**Band gaps of crystals that contain oxygen**

Values of band gaps for 7 crystals that contain oxygen. They were calculated in SIESTA with vdW-DF-cx. Geometries were not relaxed here. They were taken from a relaxation with PBEsol. The column for mean atomic mass is not computed. It is taken from the chemical formula.

| crystal | structure | band gap (eV) | mean atomic mass (u) |
|---|---|---|---|
| ZrW3O8 | P1 | 0.0 | 64.2 |
| HfTiO4 | P2_12_12 | 2.7 | 48.4 |
| LiTaO3 | R3c | 3.7 | 47.2 |
| FeCoBi2O6 | R3 | 0.2 | 62.9 |
| TiO2 | P4_2/nmc | 2.5 | 26.6 |
| HfMoO4 | P4/mmm | 0.2 | 56.4 |
| NaV4SbO12 | P-1 | 1.5 | 30.0 |

The band gap mostly runs against the mean atomic mass. A higher mean atomic mass tends to mean a smaller band gap. An example that breaks the trend is HfTiO4, whose mean atomic mass of 48.4 u is higher than the 30.0 u of NaV4SbO12, but whose band gap of 2.7 eV is larger than the 1.5 eV of NaV4SbO12. The largest band gap is that of LiTaO3, at 3.7 eV. The smallest band gap is that of ZrW3O8, at 0.0 eV.